# Calculated minimum direct gap and effective hole mass for crystals that contain sulfur

Table lists 10 crystals that contain sulfur with minimum direct gap and effective hole mass, calculated with r2SCAN+rVV10 in VASP 6.6.1. Geometry from a prior relaxation with HSE06+D3. The mean atomic mass needs no calculation and is given from the formula.

```
crystal         minimum direct gap (eV)  mean atomic mass (u)  hole mass (mₑ)
P2Te2S (R-3m)                      0.79                 69.84             0.2
GaS (R-3m)                         2.11                 50.89             0.5
WS2 (P6_3/mmc)                     1.99                 82.65             0.7
Sb2S3 (Pnma)                       1.59                 67.94             0.7
MoS2 (R3m)                         1.92                 53.36             0.8
SnS2 (P2_1/c)                      2.37                 60.94             0.8
H3C4S2NO (P-1)                     1.46                 13.20             0.9
SiS2 (P2_1/c)                      3.78                 30.74             1.6
CS2 (Pnma)                         3.60                 25.38             2.2
CS14 (R-3m)                        2.93                 30.72             3.0
```

Range of effective hole mass: from 0.2 mₑ for P2Te2S to 3.0 mₑ for CS14. In most rows a larger effective hole mass goes with a lower mean atomic mass.

Counterexample: effective hole mass of SnS2 is larger than that of GaS (0.8 mₑ, 0.5 mₑ), yet the mean atomic mass of SnS2 is higher (60.94 u, 50.89 u). CS14 and H3C4S2NO also go against the trend: CS14 has the larger effective hole mass (3.0 mₑ vs. 0.9 mₑ), but its mean atomic mass is higher (30.72 u vs. 13.20 u). Averaged over the 3 crystals that contain carbon, the effective hole mass is 2.0 mₑ. Over the rest it is 0.8 mₑ.